## Table of lattice parameter a and band gap for crystals of space group P3m1 that contain phosphorus

This table holds lattice parameter a and band gap for 9 crystals of space group P3m1 that contain phosphorus. The values come from SCAN calculations run in VASP.

```json
[
  {"crystal": "Ga2BP3", "a (Å)": 3.6398, "band gap (eV)": 1.1},
  {"crystal": "Al2BP3", "a (Å)": 3.6455, "band gap (eV)": 1.3},
  {"crystal": "GaAlP2", "a (Å)": 3.8482, "band gap (eV)": 1.8},
  {"crystal": "GaInP2", "a (Å)": 3.9949, "band gap (eV)": 0.9},
  {"crystal": "Al3SbAsP", "a (Å)": 4.0745, "band gap (eV)": 0.7},
  {"crystal": "Ga2In2As3P", "a (Å)": 4.1074, "band gap (eV)": 0.3},
  {"crystal": "In3AsP2", "a (Å)": 4.2104, "band gap (eV)": 0.5},
  {"crystal": "MgCd2AsP", "a (Å)": 4.2246, "band gap (eV)": 0.5},
  {"crystal": "In2AsP", "a (Å)": 4.2256, "band gap (eV)": 0.4}
]
```

In2AsP tops the table in lattice parameter a with 4.2256 Å, while Ga2BP3 comes last with 3.6398 Å. Crystals with a larger band gap mostly have a smaller lattice parameter a. Compare GaAlP2 with Ga2BP3. With 1.8 eV, GaAlP2 has a larger band gap than Ga2BP3 (1.1 eV), and still its lattice parameter a of 3.8482 Å is larger than that of Ga2BP3, which is 3.6398 Å. MgCd2AsP and Ga2In2As3P also go against the tendency. The band gap of MgCd2AsP is larger, at 0.5 eV compared with 0.3 eV for Ga2In2As3P, but its lattice parameter a is larger, with 4.2246 Å against 4.1074 Å.